### Results on maximum atomic spin moment and distance to the site's neighbours for point defects in crystals that contain manganese

For 12 point defects in crystals that contain manganese, the maximum atomic spin moment and distance to the site's neighbours have been calculated with r2SCAN, using VASP. The results are collected in the table below.

| crystal | crystal structure | defect | max. spin moment of an atom (μB) | mean distance to neighbours (Å) |
|---|---|---|---|---|
| MnCo | CsCl type | Pt-doped, cell of 32 atoms | 3.169 | 2.552 |
| Li2NbMn3O8 | C2/m | Mg-doped, cell of 28 atoms | 3.634 | 2.076 |
| V2Mn2O7 | C2/m | 25% Ti | 4.421 | 1.849 |
| MgMnO3 | R-3 | Zn-doped, cell of 40 atoms | 2.806 | 2.119 |
| MgMnCr4Se8 | F-43m | Cd-doped, cell of 28 atoms | 4.302 | 2.754 |
| MnF2 | P4_2/mnm | Ni-doped, cell of 24 atoms | 4.603 | 2.025 |
| MnNi4Cu3 | I4/mmm | 16.7% Pd | 3.763 | 2.557 |
| MnNi2Sn | Heusler | 25% Sb | 3.921 | 2.590 |
| Sr2MnO4 | I4/mmm | Fe-doped, cell of 28 atoms | 3.349 | 1.927 |
| MnNiSb | half-Heusler | 25% Ge | 3.926 | 2.460 |
| MnZn4Se5 | R3m | 20% Br | 4.090 | 2.687 |
| MgMn | CsCl type | Cu-doped, cell of 32 atoms | 4.115 | 2.751 |

The data do not show any evident connection between the maximum atomic spin moment and the distance to the site's neighbours. A distinction can be drawn between the 4 crystals that contain oxygen, with a mean distance to the site's neighbours of 1.993 Å, and the rest, with 2.547 Å.